Calculated formation energy, density and volume per atom: crystals that contain phosphorus

The formation energy, density and volume per atom in the following table are calculated values. They were obtained with vdW-DF-cx in VASP for 11 crystals that contain phosphorus. You do not need a calculation for the mean atomic mass: it is determined by the formula alone.

\begin{tabular}{lrrrrr}
\hline
crystal & structure & mean atomic mass (u) & formation energy (eV/atom) & density (g/cm³) & volume per atom (Å³) \\
\hline
Hg2PbP2 & P-4m2 & 134.07 & 0.29 & 9.6 & 23.091 \\
Cd2PbP2 & P-4m2 & 98.79 & 0.14 & 7.2 & 22.859 \\
Sn2PbP2 & P-4m2 & 101.31 & 0.07 & 6.8 & 24.575 \\
MoP & rock salt & 63.46 & -0.03 & 7.1 & 14.860 \\
AlGaInSb2P & C222\_1 & 81.00 & -0.15 & 4.9 & 27.688 \\
Li2PbBiP & P4mm & 92.21 & -0.15 & 6.3 & 24.354 \\
In5As3P2 & C2 & 86.08 & -0.16 & 5.2 & 27.349 \\
AlGaTlP3 & P3m1 & 65.67 & -0.20 & 4.8 & 22.530 \\
AlGaBP3 & P3m1 & 33.41 & -0.26 & 3.2 & 17.467 \\
AlGaInP3 & P3m1 & 50.74 & -0.37 & 3.8 & 22.080 \\
MoP & WC type & 63.46 & -0.72 & 7.4 & 14.259 \\
\hline
\end{tabular}

Crystals with a larger volume per atom tend to have a higher mean atomic mass as well. One exception is AlGaInSb2P, whose volume per atom of 27.688 Å³ is larger than the 23.091 Å³ of Hg2PbP2, whilst its mean atomic mass, 81.00 u, is lower than 134.07 u. In5As3P2 is another exception. Its volume per atom of 27.349 Å³ is larger than the value of 22.859 Å³ for Cd2PbP2, yet its mean atomic mass, 86.08 u, is lower than that of Cd2PbP2 (98.79 u). The volume per atom ranges from 14.259 Å³ for MoP (WC type) to 27.688 Å³ for AlGaInSb2P.